Layer spacing and mean nearest-neighbour distance in sheets that contain nitrogen

The layer spacing and mean nearest-neighbour distance of 10 sheets that contain nitrogen were calculated with PET-MAD-S 1.6+D3(BJ) in UPET 0.3.1 and are tabulated below.

| crystal | form | layer spacing (Å) | mean nearest-neighbour distance (Å) |
|---|---|---|---|
| Sn2BrN | 2 layers | 10.8444 | 2.38 |
| Hf2IBrN2 | turned 180°, I over N | 10.0446 | 2.41 |
| ZrHfN2Cl2 | 2 layers | 9.2684 | 2.33 |
| ZrNCl | 2 layers | 9.2577 | 2.34 |
| TiBrN | 2 layers | 8.3425 | 2.20 |
| Ti2BrN2Cl | 3 layers | 8.0985 | 2.17 |
| HfNCl | 2 layers | 8.0176 | 2.28 |
| HfTiN2Cl2 | 2 layers | 8.0120 | 2.19 |
| GaB3AsN3 | 2 layers | 7.0143 | 1.56 |
| B4PN3 | 2 layers | 3.7258 | 1.51 |

B4PN3 has the smallest mean nearest-neighbour distance (1.51 Å), and Hf2IBrN2 the largest (2.41 Å). In most cases the mean nearest-neighbour distance is larger where the layer spacing is larger. Sn2BrN departs from this: its layer spacing is larger than that of Hf2IBrN2 (10.8444 Å against 10.0446 Å), yet its mean nearest-neighbour distance is smaller (2.38 Å against 2.41 Å).